### Calculated effective hole mass, density and effective electron mass for crystals of three elements

For 6 crystals of three elements, the effective hole mass, density and effective electron mass below were calculated with BLYP in VASP 6.6.1.

\begin{tabular}{lrrrr}
\hline
crystal & structure & hole mass (mₑ) & density (g/cm³) & electron mass (mₑ) \\
\hline
HfGeO4 & Cmmm & 1.83 & 7.497 & 0.315 \\
TiSiC2 & P-4m2 & 1.28 & 3.394 & 0.532 \\
MgCN2 & R-3m & 1.27 & 2.344 & 0.923 \\
Zr3Hf3N8 & R-3m & 0.65 & 7.850 & 0.293 \\
ZrCdN2 & P3m1 & 0.43 & 6.529 & 0.238 \\
LiGaC & half-Heusler & 0.24 & 4.560 & 0.315 \\
\hline
\end{tabular}

As a rule, a higher density goes with a smaller effective electron mass in this table. Compare HfGeO4 and ZrCdN2: the density is 7.497 g/cm³ against 6.529 g/cm³, the effective electron mass 0.315 mₑ against 0.238 mₑ, so HfGeO4 combines a higher density with an effective electron mass that is larger. Volumes from BLYP tend to be slightly above measured ones, which makes the densities slightly too low.